### Longitudinal speed of sound and bulk modulus of crystals that contain nitrogen

The table lists the longitudinal speed of sound and bulk modulus of 9 crystals that contain nitrogen, calculated with CHGNet 0.3.0 in the chgnet package. The mean atomic mass in the table is determined by the composition alone and is not an output of the calculations.

```
crystal,mean atomic mass (u),longitudinal speed of sound (km/s),bulk modulus (GPa)
Hf4CN3 (Pm-3m),96,5.07,257.8
Hf4C3N (Pm-3m),96,5.52,273.1
PbSbNO2 (P4/mmm),75,5.19,162.8
GaInN2 (Pmn2_1),53,5.47,135.2
ZnSnN2 (P3m1),53,4.66,98.3
Y2AlN3 (Immm),41,7.25,182.5
CrN (I4/mmm),33,5.90,158.2
AlN (wurtzite),20,9.83,216.5
Si3N4 (I-43d),20,10.65,223.0
```

In general, the longitudinal speed of sound is lower where the mean atomic mass is higher. One deviation concerns Hf4C3N and ZnSnN2: with 96 u against 53 u, Hf4C3N has the higher mean atomic mass, yet its longitudinal speed of sound, 5.52 km/s, is higher than the 4.66 km/s of ZnSnN2. The longitudinal speed of sound ranges from 4.66 km/s for ZnSnN2 to 10.65 km/s for Si3N4.